Computed effective electron mass, elastic constant C13, shear modulus and bulk modulus of crystals of space group P-6m2

The following table summarizes calculated effective electron mass, elastic constant C13, shear modulus and bulk modulus for 8 crystals of space group P-6m2. The calculations employed PBEsol as implemented in the unnamed code.

```
crystal	electron mass (mₑ)	C13 (GPa)	shear modulus (GPa)	bulk modulus (GPa)
Lu2GaInO6	0.323	130.3	66.4	170.32
ScAlBi2O6	0.291	129.6	48.8	155.78
Y2GaInO6	0.374	127.0	64.4	163.03
ScAlIn2O6	0.274	115.0	71.6	178.72
LaScIn2O6	0.256	76.4	22.9	132.04
La2HSeSF	0.405	49.1	50.3	86.97
Na2LiCuS2	0.141	19.3	26.1	42.73
Na2LiCuTe2	0.092	14.4	17.7	29.12
```

Of all entries, Lu2GaInO6 shows the highest elastic constant C13, 130.3 GPa, whereas the elastic constant C13 of Na2LiCuTe2, 14.4 GPa, is the lowest. Crystals with a higher bulk modulus tend to have a higher elastic constant C13. This tendency is not without exceptions. Although ScAlIn2O6 has the higher bulk modulus (178.72 GPa against 155.78 GPa for ScAlBi2O6), its elastic constant C13 of 115.0 GPa is lower than that of ScAlBi2O6, 129.6 GPa. The mean elastic constant C13 is 115.7 GPa for the 5 crystals that contain oxygen and 27.6 GPa for all others.